The table below lists the elastic constant C33 and refractive index of 10 crystals of space group I4_1/amd. All values were calculated with PBEsol in VASP 6.6.1.

\begin{tabular}{lrr}
\hline
crystal & C33 (GPa) & long-wavelength refractive index \\
\hline
InPO4 & 396.77 & 1.9 \\
LuPO4 & 381.83 & 1.8 \\
LaVO4 & 296.90 & 2.1 \\
MgZnO2 & 262.41 & 2.0 \\
SnO2 & 198.70 & 2.0 \\
CaCrO4 & 187.67 & 1.9 \\
SrCrO4 & 177.76 & 1.8 \\
HfZnN2 & 169.41 & 3.1 \\
NaReO4 & 46.70 & 1.6 \\
AuCl & 39.39 & 2.4 \\
\hline
\end{tabular}

The highest elastic constant C33 belongs to InPO4 (396.77 GPa), and the lowest to AuCl (39.39 GPa). For this set of crystals, there is no clear link between the elastic constant C33 and the refractive index.